### Computed c-axis Drude plasma energy, c-axis phonon-limited resistivity at 300 K and density across crystals of space group R-3m

For this exercise we computed the c-axis Drude plasma energy, c-axis phonon-limited resistivity at 300 K and density of 14 crystals of space group R-3m with r2SCAN, using the unnamed plane-wave code, and collected the results in the following table.

| crystal | c-axis Drude plasma energy (eV) | c-axis phonon-limited resistivity at 300 K (μΩ cm) | density (g/cm³) |
|---|---|---|---|
| HfTiN2 | 6.37 | 25.1 | 9.954 |
| ScNbC2 | 3.28 | 25.8 | 5.709 |
| Ti3N2 | 3.29 | 30.6 | 5.113 |
| Ta2Al3Ni | 3.82 | 18.3 | 9.502 |
| Ti2GaC | 2.57 | 42.0 | 5.421 |
| Y2C | 1.40 | 161.0 | 4.536 |
| Sc2TeSe | 1.73 | 187.4 | 5.387 |
| Au | 8.87 | 3.8 | 18.631 |
| Sc2AsSe | 4.11 | 22.5 | 4.935 |
| Pd | 4.85 | 24.0 | 11.815 |
| Ti2AlN | 3.74 | 23.1 | 4.307 |
| CuAgSn | 4.51 | 23.3 | 8.330 |
| HfTaC2 | 6.59 | 15.7 | 13.578 |
| Ti3Mo2 | 4.69 | 39.5 | 6.880 |

- Crystals with a higher density tend to have a higher c-axis Drude plasma energy as well.
- Not every pair follows the trend. Compare ScNbC2 and Sc2AsSe: the density is 5.709 g/cm³ for ScNbC2 and 4.935 g/cm³ for Sc2AsSe, while the c-axis Drude plasma energy is 3.28 eV and 4.11 eV, so here the c-axis Drude plasma energy is lower for the crystal whose density is higher.
- Another counterexample is found in Sc2TeSe and Ti2AlN, since Sc2TeSe has the higher density of the two (5.387 g/cm³, compared with 4.307 g/cm³ for Ti2AlN) and yet its c-axis Drude plasma energy, 1.73 eV, is lower than the 3.74 eV of Ti2AlN.
- The c-axis Drude plasma energy is highest for Au, at 8.87 eV, and lowest for Y2C, at 1.40 eV.